**Crystals of space group P3m1 that contain tellurium and their calculated density and mean nearest-neighbour distance**

For 8 crystals of space group P3m1 that contain tellurium, the density and mean nearest-neighbour distance given below were calculated at the PBEsol level using the unnamed plane-wave code.

```
crystal      density (g/cm³)  mean nearest-neighbour distance (Å)
Zn2BeTeSe2               5.3                                 2.36
Zn5CdTe5O                5.8                                 2.48
Zn5PbTe3Se3              5.9                                 2.55
Zn5PbTe5Se               5.9                                 2.62
Zn3HgTe2Se2              6.3                                 2.54
GeSnTe2                  6.5                                 2.95
ZnCd3Hg2Te6              6.5                                 2.77
LaBiTe2F2                6.7                                 2.70
```

Among the crystals listed, LaBiTe2F2 has the highest density (6.7 g/cm³) and Zn2BeTeSe2 the lowest (5.3 g/cm³). Mean nearest-neighbour distance and density broadly go together in this set, with a larger mean nearest-neighbour distance usually matched by a higher density. Zn5PbTe5Se and Zn3HgTe2Se2 run against this tendency. The mean nearest-neighbour distance of Zn5PbTe5Se is larger (2.62 Å against 2.54 Å), yet its density is lower (5.9 g/cm³ against 6.3 g/cm³).